Crystals that contain titanium and their volume per atom, density of states near the Fermi level and density

Calculations with LDA, carried out in CP2K, yielded the volume per atom, density of states near the Fermi level and density of the 10 crystals that contain titanium shown in the table.

\begin{tabular}{lrrrr}
\hline
crystal & structure & volume per atom (Å³) & DOS within 0.2 eV of the Fermi level (states/eV per atom) & density (g/cm³) \\
\hline
TiMoSi4 & F222 & 13.27 & 0.339 & 5.341 \\
Zr3TiN4 & P4/mmm & 11.03 & 0.350 & 7.106 \\
Ti2Si3Ge & C2 & 13.93 & 0.355 & 5.019 \\
TiAl3 & I4/mmm & 15.00 & 0.412 & 3.564 \\
TiN & NiAs type & 9.41 & 0.430 & 5.459 \\
Ti2SnC & P6\_3/mmc & 14.14 & 0.431 & 6.647 \\
Ti2AlN & P6\_3/mmc & 12.52 & 0.443 & 4.532 \\
TiCrP & P-62m & 12.08 & 0.504 & 5.994 \\
TiVSi2 & P4/mmm & 14.61 & 0.718 & 4.405 \\
TiSi2 & fluorite & 16.59 & 1.073 & 3.470 \\
\hline
\end{tabular}

Crystals with a higher density tend to have a smaller volume per atom. The tendency is not followed by Ti2SnC and Ti2AlN. Although the density of Ti2SnC is higher (6.647 g/cm³ against 4.532 g/cm³), its volume per atom is larger than that of Ti2AlN (14.14 Å³ against 12.52 Å³). Because density is determined by mean atomic mass and volume per atom, the larger volume per atom of Ti2SnC is outweighed by its heavier atoms: the mean atomic mass is 57 u, compared with 34 u for Ti2AlN. Ti2SnC is therefore denser than Ti2AlN. The volume per atom ranges from 9.41 Å³ for TiN to 16.59 Å³ for TiSi2.